## Surface energy and maximum atomic spin moment of films with (100) faces: calculated values

The table lists the surface energy and maximum atomic spin moment of 13 films with (100) faces, calculated with PBEsol in GPAW 26.7.0.

| crystal | crystal structure | film | surface energy (J/m²) | max. spin moment of an atom (μB) |
|---|---|---|---|---|
| NaMnSb(100) | P4/nmm | 6.5 Å | 0.532 | 3.0 |
| TiVO4(100) | I-4m2 | 3.7 Å | 0.533 | 0.5 |
| CuSnO2(100) | I4mm | 5.8 Å | 0.586 | 0.0 |
| CeAuSb2(100) | P4/nmm | 6.6 Å | 0.987 | 0.6 |
| RbMnTe2(100) | I-4m2 | 6.5 Å | 0.409 | 4.0 |
| TaVO4(100) | Cmmm | 6.6 Å | 0.914 | 1.4 |
| CaFe2AsP(100) | I4mm | 3.9 Å | 1.651 | 1.8 |
| CoCu(100) | P4/nmm | 3.6 Å | 2.254 | 1.8 |
| CaMnSi(100) | P4/nmm | 7.8 Å | 1.318 | 2.5 |
| CoIr2(100) | Immm | 6.7 Å | 3.167 | 1.6 |
| MnFeB2(100) | Pmn2_1 | 8.9 Å | 3.505 | 2.6 |
| NiCu(100) | C2/m | 4.0 Å | 1.929 | 0.4 |
| MnCoSi(100) | Pnma | 8.4 Å | 2.614 | 3.3 |

RbMnTe2(100) has the largest maximum atomic spin moment in the table, 4.0 μB, and CuSnO2(100) the smallest, 0.0 μB. Sorting by maximum atomic spin moment gives no clear ordering of the surface energy. The 5 crystals that contain manganese have a mean maximum atomic spin moment of 3.1 μB. The others average 1.0 μB.